## Mean nearest-neighbour distance, work function and surface energy of films that contain hafnium from calculation

The table below collects the calculated mean nearest-neighbour distance, work function and surface energy of 11 films that contain hafnium, obtained with PBE in GPAW.

| crystal | crystal structure | film | mean nearest-neighbour distance (Å) | work function (eV) | surface energy (J/m²) |
|---|---|---|---|---|---|
| HfN(001) | rock salt | 4.5 Å | 2.25 | 2.807 | 1.50 |
| HfTi4N5(001) | Immm | 15.3 Å | 2.09 | 3.044 | 2.61 |
| HfNbCN(11-20) | R3m | 9.6 Å | 2.15 | 3.331 | 2.77 |
| ZrHfZn2(110) | P4mm | 8.7 Å | 2.78 | 3.812 | 1.46 |
| Hf2VC3(100) | C2/m | 6.8 Å | 2.16 | 3.877 | 1.51 |
| HfWTe8(110) | P422 | 18.7 Å | 2.84 | 3.972 | 0.15 |
| HfC(001) | rock salt | 18.6 Å | 2.29 | 4.067 | 1.72 |
| ScHfRu2(110) | P4/mmm | 4.6 Å | 2.64 | 4.137 | 2.04 |
| HfPdSi(010) | Pnma | 9.7 Å | 2.55 | 4.385 | 2.25 |
| HfGaAu(11-20) | P-6m2 | 6.7 Å | 2.74 | 4.459 | 1.47 |
| ZrHf3O8(010) | Cmmm | 3.5 Å | 2.06 | 5.802 | 1.92 |

Crystals with a higher surface energy mostly have a smaller mean nearest-neighbour distance. One exception is ScHfRu2(110): its surface energy is higher than that of HfN(001) (2.04 J/m² against 1.50 J/m²), yet its mean nearest-neighbour distance, 2.64 Å, is larger than that of HfN(001), 2.25 Å. Across the table, the mean nearest-neighbour distance is largest for HfWTe8(110) (2.84 Å) and smallest for ZrHf3O8(010) (2.06 Å).